The Debye temperature, shear modulus and longitudinal speed of sound shown here for 13 crystals that contain tungsten come from PET-OMAD-S calculations run in UPET.

```
crystal    structure  elastic Debye temperature (K)  shear modulus (GPa)  longitudinal speed of sound (km/s)
V2WN3          P-62c                            750                  226                               7.929
WMoSi4          C2/m                            620                  164                               7.227
Li4WO4          I4/m                            589                   76                               6.248
WO3           P4/nmm                            510                   95                               6.576
HfW2Si6         C222                            497                  124                               6.119
MgZn3W4N8       C2/m                            479                  107                               6.003
NbW4            R-3m                            325                  103                               4.844
TaW2Mo          Pmmm                            318                   96                               4.813
CaWO4         I4_1/a                            305                   28                               4.389
Nb3W           Fm-3m                            229                   34                               4.438
WSe3          P2_1/c                            211                   25                               3.388
WPb2          P6_222                            192                   39                               3.271
ZnWSe4            Cc                            174                   15                               2.714
```

The highest longitudinal speed of sound in the table belongs to V2WN3 (7.929 km/s), the lowest to ZnWSe4 (2.714 km/s). The table shows a tendency for a higher Debye temperature to go along with a higher longitudinal speed of sound. Not every pair follows this. For Li4WO4, the Debye temperature is higher than for WO3 (589 K against 510 K), but the longitudinal speed of sound is lower (6.248 km/s against 6.576 km/s).